## Calculated heat capacity at 300 K, volume per atom and linear thermal expansion coefficient at 300 K for crystals of space group Fd-3m

The table lists heat capacity at 300 K, volume per atom and linear thermal expansion coefficient at 300 K for 7 crystals of space group Fd-3m. All values were calculated with r2SCAN in VASP.

```
crystal  isobaric heat capacity at 300 K (J/(K·mol of atoms))  volume per atom (Å³)  linear thermal expansion at 300 K (×10⁻⁶/K)
ZrS2                                                     22.7                23.830                                         9.96
SnS2                                                     22.8                23.650                                         9.04
HfS2                                                     22.7                22.952                                         8.90
TiS2                                                     22.7                19.670                                        16.02
Nb                                                       24.4                18.695                                         6.13
TaW                                                      24.6                16.820                                         5.29
VW                                                       23.7                14.626                                         5.61
```

The linear thermal expansion coefficient at 300 K and the volume per atom tend to rise together. One exception involves TiS2 and SnS2. Of the two, TiS2 has the larger linear thermal expansion coefficient at 300 K, 16.02 ×10⁻⁶/K to 9.04 ×10⁻⁶/K. Its volume per atom, at 19.670 Å³, is smaller than the 23.650 Å³ of SnS2. The volume per atom in TiS2 19.670 Å³, ZrS2 23.830 Å³, HfS2 22.952 Å³ is not monotonic. Yet only one element changes, down its group. For the 4 crystals that contain sulfur, the mean volume per atom is 22.526 Å³. For the rest it is 16.714 Å³.